On the longitudinal speed of sound, bulk modulus and minimum direct gap of crystals with the half-Heusler structure that contain bismuth

The table below lists the longitudinal speed of sound, bulk modulus and minimum direct gap of 6 crystals with the half-Heusler structure that contain bismuth, all calculated at the PBEsol level with GPAW 26.7.0.

```
crystal  longitudinal speed of sound (km/s)  bulk modulus (GPa)  minimum direct gap (eV)
TiCoBi                                 4.73               140.0                    1.655
HfCoBi                                 4.28               139.3                    1.517
NbFeBi                                 4.77               163.9                    1.297
ScNiBi                                 4.55               102.3                    1.083
YNiBi                                  4.27                91.4                    0.837
LiMgBi                                 3.53                34.2                    0.558
```

In most cases, the crystal with the higher bulk modulus of a given pair is also the one with the larger minimum direct gap. The tendency does not hold for NbFeBi and TiCoBi. Although the bulk modulus of NbFeBi is higher (163.9 GPa as against 140.0 GPa), its minimum direct gap of 1.297 eV is smaller than the 1.655 eV of TiCoBi. At 1.655 eV, the minimum direct gap of TiCoBi is the largest in the table, whereas that of LiMgBi, at 0.558 eV, is the smallest.